For 13 crystals that contain copper, the density and volume per atom were calculated with PBE using the unnamed code. The results are collected in the following table. The mean atomic mass listed in the table is not a result of the calculations but follows directly from the chemical formula.

```
crystal                 density (g/cm³)  mean atomic mass (u)  volume per atom (Å³)
SrCa2Cu3O6 (Cmmm)                  5.01                 37.87                  12.5
Al2Cu (antifluorite)               4.03                 39.17                  16.1
LaTi2CuO6 (P4/mmm)                 5.55                 39.42                  11.8
CdCu3O4 (Pm)                       6.12                 45.88                  12.5
MnCu2SnS4 (I-42m)                  4.31                 53.62                  20.7
Al4Cu15 (P4/mmm)                   7.25                 55.85                  12.8
La2TiCuS6 (Fm-3m)                  4.68                 58.16                  20.6
Cu3Se2 (P-42_1m)                   6.48                 69.72                  17.9
LiHf4CuS8 (F-43m)                  6.07                 74.35                  20.3
CoNi5CuPt (I2_12_12_1)            10.84                 76.38                  11.7
Cu3HgC (Pm-3m)                    10.39                 80.65                  12.9
TmCuAs2 (P4/nmm)                   8.43                 95.58                  18.8
CuAu (WC type)                    14.10                130.26                  15.3
```

Crystals with a higher mean atomic mass tend to have a higher density as well, although the relation is not strict. The tendency does not hold for La2TiCuS6 and CdCu3O4: with 58.16 u the mean atomic mass of La2TiCuS6 is higher than the 45.88 u of CdCu3O4, while the density of La2TiCuS6, 4.68 g/cm³, is lower than that of CdCu3O4, 6.12 g/cm³. That La2TiCuS6 is less dense than CdCu3O4 while having heavier atoms is explained by the space these atoms take up. The volume per atom is 20.6 Å³, compared with 12.5 Å³ for CdCu3O4. The comparison of LiHf4CuS8 with Al4Cu15 gives a further counterexample. Here LiHf4CuS8 has the higher mean atomic mass (74.35 u versus 55.85 u), and its density, at 6.07 g/cm³, is nevertheless lower than the value of 7.25 g/cm³ for Al4Cu15. Density is the mean atomic mass divided by the volume per atom. The volume per atom of LiHf4CuS8 is 20.3 Å³, against 12.8 Å³ for Al4Cu15, and this difference outweighs the greater atomic mass of LiHf4CuS8. Among the crystals in the table, 3 contain sulfur. Their mean density is 5.02 g/cm³, while that of the rest is 7.82 g/cm³. The highest density in the table belongs to CuAu (14.10 g/cm³), the lowest to Al2Cu (4.03 g/cm³).